Calculated ionisation energy, electron affinity, band gap and surface energy relative to the bulk and H2 for films with (11-20) faces that contain germanium

Below you will find ionisation energy, electron affinity, band gap and surface energy relative to the bulk and H2 of 9 films with (11-20) faces that contain germanium. The numbers come from r2SCAN calculations run in GPAW.

<table>
<tr><th>crystal</th><th>crystal structure</th><th>film</th><th>ionisation energy (eV)</th><th>electron affinity (eV)</th><th>band gap (eV)</th><th>surface energy against bulk and H2 (J/m²)</th></tr>
<tr><td>Si3Ge2Sn(11-20)</td><td>P3m1</td><td>4.0 Å, H-capped</td><td>5.1</td><td>2.84</td><td>2.308</td><td>0.20</td></tr>
<tr><td>Ge(11-20)</td><td>P6_3/mmc</td><td>6.1 Å, H-capped</td><td>5.1</td><td>2.84</td><td>2.275</td><td>0.36</td></tr>
<tr><td>Si4GeSn(11-20)</td><td>P3m1</td><td>4.0 Å, H-capped</td><td>5.2</td><td>2.92</td><td>2.269</td><td>0.16</td></tr>
<tr><td>SiGe(11-20)</td><td>wurtzite</td><td>7.9 Å, H-capped</td><td>4.9</td><td>2.95</td><td>1.961</td><td>0.25</td></tr>
<tr><td>Si2Ge(11-20)</td><td>P3m1</td><td>5.8 Å, H-capped</td><td>4.9</td><td>3.15</td><td>1.748</td><td>0.20</td></tr>
<tr><td>SiGe3(11-20)</td><td>R3m</td><td>7.9 Å, H-capped</td><td>4.6</td><td>3.20</td><td>1.441</td><td>0.30</td></tr>
<tr><td>Si3GeSn2(11-20)</td><td>P3m1</td><td>8.2 Å, H-capped</td><td>4.6</td><td>3.42</td><td>1.216</td><td>0.01</td></tr>
<tr><td>SiGeSn2(11-20)</td><td>P3m1</td><td>8.4 Å, H-capped</td><td>4.7</td><td>3.51</td><td>1.170</td><td>0.11</td></tr>
<tr><td>Ge3Sn(11-20)</td><td>R3m</td><td>8.3 Å, H-capped</td><td>4.6</td><td>3.54</td><td>1.034</td><td>0.34</td></tr>
</table>

In most cases a larger electron affinity goes along with a smaller band gap.